Calculated surface energy and mean nearest-neighbour distance for films that contain rhodium

The table below lists the surface energy and mean nearest-neighbour distance of 14 films that contain rhodium, all calculated with PET-MAD-S 1.6 in UPET.

```
crystal            crystal structure    film  surface energy (J/m²)  mean nearest-neighbour distance (Å)
RhF3(11-20)                     R-3c   7.3 Å                  1.374                               1.9405
LaRhO3(100)                     Pnma   5.7 Å                  1.435                               2.0558
RhWS2O2(010)                    Cmmm   4.0 Å                  1.682                               2.1231
RhGe(100)                       Pnma   5.7 Å                  2.049                               2.4131
RhRu(11-20)                  WC type   4.0 Å                  2.906                               2.4556
Al4CuRh(100)                    I422   6.0 Å                  1.732                               2.4700
Li2Ga4PtRh(10-10)               R-3m   3.8 Å                  1.039                               2.5198
BaRh2AsP(100)                   I4mm   5.9 Å                  1.092                               2.5256
AlRh(110)                  CsCl type   8.5 Å                  2.077                               2.5372
Rb2LiRhCl6(10-10)              P-3m1   6.0 Å                  0.156                               2.5537
BaRh2As2(101)                 I4/mmm  11.5 Å                  0.912                               2.5961
PtRh(11-20)                     R-3m   8.2 Å                  2.362                               2.6328
RhIr3(100)                    I4/mmm   7.6 Å                  2.944                               2.6370
Pt5Rh(110)                    P4/mmm   3.9 Å                  2.187                               2.6737
```

Knowing the mean nearest-neighbour distance of a crystal in this table tells one little about its surface energy. The mean nearest-neighbour distance ranges from 1.9405 Å for RhF3(11-20) up to 2.6737 Å for Pt5Rh(110). The mean nearest-neighbour distance of AlRh(110) and of Rb2LiRhCl6(10-10) is nearly identical, at 2.5372 Å and 2.5537 Å, yet the surface energy is 2.077 J/m² for AlRh(110) and 0.156 J/m² for Rb2LiRhCl6(10-10).